Below are 13 crystals that contain indium with their effective hole mass, elastic constant C33 and elastic constant C12, all computed with PBE using the unnamed plane-wave code.

```
crystal        structure  hole mass (mₑ)  C33 (GPa)  C12 (GPa)
GaInHgTe4            I-4           0.164         35      13.20
In2Te5              I4/m           0.533         43      −3.51
LiIn2CuS4            I-4           0.469         69      40.26
Ga2In3P5           I-4m2           0.133        101      24.81
Al4In4SbAs3P4        R3m           0.158        118      38.68
GaIn4P5              R3m           0.110        123      38.72
ScInO3              R-3c           0.780        172     161.33
ScInO3               R3c           1.805        220     138.37
MgAlInO4             R3m           2.708        252     118.51
Zn2AlGaIn2O8         R3m           1.489        253     122.96
YInN2             P4/nmm           0.728        281      57.14
Sc3In2N5          I4/mmm           0.544        293      66.53
Ga5In3N8            P3m1           0.260        304      96.09
```

In this table, a higher elastic constant C33 usually comes with a higher elastic constant C12. Not every pair fits. Although the elastic constant C33 of Sc3In2N5 is higher than that of ScInO3 (R-3c) (293 GPa, 172 GPa), its elastic constant C12, 66.53 GPa, is lower than the 161.33 GPa of ScInO3 (R-3c). The elastic constant C33 ranges from 35 GPa for GaInHgTe4 to 304 GPa for Ga5In3N8.